Here we compare 8 crystals of space group I4/mcm that contain nickel. We calculate their mean nearest-neighbour distance, formation energy, density and lattice parameter c with MACE-MPA-0, using MACE.

```
crystal,mean nearest-neighbour distance (Å),formation energy (eV/atom),density (g/cm³),c (Å)
Mg2Ni,2.6542,-0.1659,3.4,5.2632
Zr2Ni,2.7246,-0.3267,7.1,5.2367
Ni2B,2.1303,-0.2926,8.0,4.3259
In2Ni,2.7364,-0.1403,8.4,5.5037
Nb2Ni,2.5927,-0.1844,8.5,4.9583
NiMo2,2.4807,0.0587,10.0,4.7222
Hf2Ni,2.6917,-0.3442,12.8,5.1668
Ta2Ni,2.5798,-0.2266,14.8,4.9393
```

In this table, the formation energy and the mean nearest-neighbour distance show no clear relation. Of all entries, NiMo2 shows the highest formation energy (0.0587 eV/atom), while Hf2Ni shows the lowest formation energy (−0.3442 eV/atom).